This page collects calculated change in volume per atom, density of states near the Fermi level and distance to the site's neighbours for 6 hafnium-doped crystals. The calculations were carried out in VASP 6.6.1 at the PBE level.

| crystal | crystal structure | defect | change in volume (%) | DOS within 0.4 eV of the Fermi level (states/eV per atom) | mean distance to neighbours (Å) |
|---|---|---|---|---|---|
| NaFeAs | P4/nmm | Hf-doped, cell of 24 atoms | -2.1 | 0.7 | 2.7672 |
| ZrTiSi4 | P2_1/m | Hf-doped, cell of 24 atoms | -0.4 | 0.3 | 2.7906 |
| ZrWC | P3m1 | Hf-doped, cell of 27 atoms | -0.3 | 0.5 | 2.2719 |
| YB6 | Pm-3m | Hf-doped, cell of 56 atoms | 0.3 | 0.1 | 3.0834 |
| Ta2NbC2 | R-3m | Hf-doped, cell of 35 atoms | 0.7 | 0.3 | 2.2262 |
| Ta2NbAl9 | Fmmm | Hf-doped, cell of 36 atoms | 0.9 | 0.2 | 2.8573 |

In general, the density of states near the Fermi level is lower where the change in volume per atom is larger. Hf-doped ZrWC and Hf-doped ZrTiSi4 go against this. Although the change in volume per atom of Hf-doped ZrWC (-0.3 %) is larger than that of Hf-doped ZrTiSi4 (-0.4 %), a higher density of states near the Fermi level is obtained for Hf-doped ZrWC: 0.5 states/eV per atom against 0.3 states/eV per atom. For Hf-doped NaFeAs, a density of states near the Fermi level of 0.7 states/eV per atom is calculated, which is the highest in the table. The lowest density of states near the Fermi level is that of Hf-doped YB6, 0.1 states/eV per atom.